For 9 crystals that contain oxygen, the table gives birefringence and electronic permittivity. Everything in it was computed with r2SCAN+D3(BJ)-ATM in the unnamed plane-wave code. Before these calculations, the structures had been relaxed with r2SCAN, which is another method. One caveat: these calculations say nothing about whether every crystal here can be made, and some are purely hypothetical.

| crystal | birefringence, extraordinary less ordinary index | electronic relative permittivity |
|---|---|---|
| La2O3 (P-3m1) | −0.03 | 4.4 |
| HfSiO4 (I4_1md) | 0.07 | 4.0 |
| SiGeO4 (I4_1md) | 0.07 | 3.6 |
| YScNb2O8 (I-4) | −0.09 | 4.8 |
| ScNbO4 (I4_1/a) | −0.13 | 5.2 |
| ScZnGaO4 (R3m) | −0.03 | 4.0 |
| YNbO4 (I4_1/a) | −0.06 | 4.4 |
| MgAl2O4 (R3m) | 0.00 | 3.0 |
| Zr2SiGeO8 (I-4m2) | 0.07 | 4.0 |

Crystals with a higher birefringence mostly have a lower electronic permittivity, though not in every case. HfSiO4 and MgAl2O4 go against it. The birefringence of HfSiO4 is higher than that of MgAl2O4 (0.07 and 0.00), but the electronic permittivity of HfSiO4 is higher: 4.0 compared with 3.0. The 3 crystals that contain silicon have a mean birefringence of 0.07. The rest come to -0.06.